What follows is a table of 14 crystals of three elements. The shear modulus, elastic constant C44, Poisson's ratio and elastic constant C12 given for each were calculated in the unnamed plane-wave code with PBEsol.

```
crystal   structure  shear modulus (GPa)  C44 (GPa)  Poisson's ratio  C12 (GPa)
K4I3Cl        Im-3m                 7.90        4.6             0.28        4.8
CaZnO2          R3m                16.63        6.2             0.42       80.5
GaAgO2         R-3m                49.53       16.5             0.36       90.0
Lu2BiN       P4/nmm                24.99       21.0             0.36      126.2
BaAgAs     P6_3/mmc                32.72       29.6             0.24       37.8
Zn2TeSe       I-42d                26.30       35.9             0.30       45.7
CaCuO2       P4/mmm                71.39       39.2             0.28      161.3
GaInO3          R32                74.94       67.7             0.33      166.8
HfCo4Ge6      I-42m                64.55       73.7             0.32       88.6
Hf2Al3Pd       R-3m                85.11       79.2             0.25       71.5
Ga2CoCu     Heusler                40.22       88.1             0.39      154.4
Ta2IrW       P4/mmm                91.80       99.3             0.35      257.2
Al2WMo5       P-4m2               134.35      112.9             0.27      134.3
AlGaRu2     Heusler               110.94      134.9             0.29      169.8
```

A higher shear modulus mostly goes together with a higher elastic constant C44 in this table, although some crystals depart from this. The tendency does not hold for GaAgO2 and Zn2TeSe. Here the crystal with the higher shear modulus, GaAgO2 (49.53 GPa against 26.30 GPa), has the lower elastic constant C44: 16.5 GPa against 35.9 GPa. The highest shear modulus in the table belongs to Al2WMo5 (134.35 GPa), the lowest to K4I3Cl (7.90 GPa).